The bulk modulus, Debye temperature, mean nearest-neighbour distance and longitudinal speed of sound of crystals of three elements

Collected here are the bulk modulus, Debye temperature, mean nearest-neighbour distance and longitudinal speed of sound of 15 crystals of three elements, as obtained from PET-OMat-S calculations in UPET 0.3.1.

| crystal | structure | bulk modulus (GPa) | elastic Debye temperature (K) | mean nearest-neighbour distance (Å) | longitudinal speed of sound (km/s) |
|---|---|---|---|---|---|
| YTiO3 | cubic perovskite | 179.2 | 435 | 2.109 | 6.8 |
| NbVN2 | Fdd2 | 322.4 | 848 | 2.113 | 9.3 |
| Ta4VC5 | Immm | 305.6 | 554 | 2.193 | 6.5 |
| WMo2C3 | Cm | 354.8 | 706 | 2.198 | 7.9 |
| Hf3MoN4 | Imm2 | 266.1 | 500 | 2.220 | 6.0 |
| Ga4InP5 | R3m | 71.3 | 383 | 2.396 | 5.6 |
| ZnIn2S4 | Aem2 | 32.8 | 244 | 2.425 | 3.8 |
| PdIrGe | Pm | 180.0 | 242 | 2.493 | 4.2 |
| CoNi2Pd | P4/mmm | 188.8 | 424 | 2.494 | 5.5 |
| Si3GeSn2 | P3m1 | 53.8 | 257 | 2.499 | 4.4 |
| TiWSi4 | Amm2 | 150.9 | 443 | 2.544 | 6.0 |
| ThRu2Si2 | I4/mmm | 161.7 | 390 | 2.567 | 5.4 |
| MnNi6Sn | Fm-3m | 166.5 | 420 | 2.579 | 5.5 |
| Zn2HgTe3 | P3m1 | 38.6 | 178 | 2.708 | 3.2 |
| CdSnS2 | R-3m | 60.7 | 240 | 2.813 | 4.1 |

Of all the entries, WMo2C3 reaches the highest bulk modulus and ZnIn2S4 the lowest bulk modulus, at 354.8 GPa and 32.8 GPa respectively. A tendency can be seen for the Debye temperature to be higher in crystals whose bulk modulus is higher. An exception to the tendency is found in PdIrGe and TiWSi4, where the bulk modulus is higher for PdIrGe (180.0 GPa versus 150.9 GPa) while the Debye temperature of PdIrGe is lower (242 K versus 443 K). Taken on their own, the 3 crystals that contain tin give a mean bulk modulus of 93.7 GPa, against 187.7 GPa for the rest.